This table gives calculated values of the minimum optical phonon frequency, maximum zone-centre phonon frequency without LO shift and mean nearest-neighbour distance for 10 crystals that contain tungsten. All calculations were carried out with CHGNet 0.3.0 in the chgnet package.

| crystal | structure | min. optical phonon at Γ (cm⁻¹) | max. phonon at Γ, no LO shift (cm⁻¹) | mean nearest-neighbour distance (Å) |
|---|---|---|---|---|
| Zr3WO8 | P1 | 87 | 582.26 | 2.105 |
| WGeO5 | I4mm | -61 | 1036.74 | 1.829 |
| WP | WC type | 252 | 258.02 | 2.461 |
| CrWO6 | Fm-3m | -158 | 827.77 | 1.833 |
| MgCuW2O8 | P2 | 68 | 771.27 | 1.917 |
| Hg3WPb3Sb2O14 | P321 | -54 | 677.81 | 2.027 |
| ZrWO5 | I4mm | -177 | 966.88 | 1.896 |
| ZnCdW2O8 | P2 | 66 | 826.79 | 1.933 |
| VWO5 | I4mm | -216 | 1008.76 | 1.856 |
| TiWO5 | Pmn2_1 | 19 | 878.98 | 1.845 |

If the crystals are compared in pairs, the one with the higher maximum zone-centre phonon frequency without LO shift usually has the lower minimum optical phonon frequency. Compare WGeO5 with ZrWO5: WGeO5 has the higher maximum zone-centre phonon frequency without LO shift (1036.74 cm⁻¹ against 966.88 cm⁻¹) but the higher minimum optical phonon frequency (-61 cm⁻¹ against -177 cm⁻¹). Compare CrWO6 and ZnCdW2O8. Their maximum zone-centre phonon frequencies without LO shift are close, 827.77 cm⁻¹ and 826.79 cm⁻¹, yet their minimum optical phonon frequencies are not: -158 cm⁻¹ for CrWO6 against 66 cm⁻¹ for ZnCdW2O8. The highest minimum optical phonon frequency here is that of WP, 252 cm⁻¹, and the lowest is found for VWO5, -216 cm⁻¹.

Any negative entries in the phonon table should be read as imaginary frequencies. Where one appears, the structure is not stable in the form given.